The density of states near the Fermi level and density of 16 crystals that contain ruthenium are listed below. They were computed with VASP 6.6.1, using optB86b-vdW.

| crystal | structure | DOS within 0.2 eV of the Fermi level (states/eV per atom) | density (g/cm³) |
|---|---|---|---|
| CoRu2 | Fmmm | 1.63 | 11.016 |
| NbRu | CsCl type | 1.61 | 10.178 |
| AgRu | R-3m | 1.34 | 11.450 |
| LaRu3Si2 | P6/mmm | 0.88 | 8.293 |
| TiRu | CsCl type | 0.26 | 8.625 |
| Ba2TiRuO6 | Fm-3m | 0.27 | 6.693 |
| Ba2AlRuO6 | Fm-3m | 0.25 | 6.728 |
| Al2CuRu3 | P4/mmm | 1.14 | 8.838 |
| NiRu | R-3m | 1.32 | 10.813 |
| AlRu7 | Fm-3m | 1.17 | 11.198 |
| Ba2RuSnO6 | Fm-3m | 0.47 | 7.129 |
| Ba2RuBO6 | Fm-3m | 0.42 | 7.065 |
| Ru3GaC | Pm-3m | 0.95 | 9.955 |
| TaRu | CsCl type | 1.53 | 14.892 |
| Ta2CoRu | P4/mmm | 1.17 | 14.519 |
| RuMo | R-3m | 1.03 | 11.201 |

Of all crystals in the table, TaRu has the highest density, at 14.892 g/cm³. The lowest density belongs to Ba2TiRuO6, at 6.693 g/cm³. Most crystals with a higher density also have a higher density of states near the Fermi level. The rule is not strict. Ta2CoRu does not fit the pattern when set beside NbRu. Its density is higher (14.519 g/cm³ against 10.178 g/cm³). Its density of states near the Fermi level is lower (1.17 states/eV per atom against 1.61 states/eV per atom). The 4 crystals that contain oxygen have a mean density of 6.904 g/cm³. For the others, the mean is 10.915 g/cm³.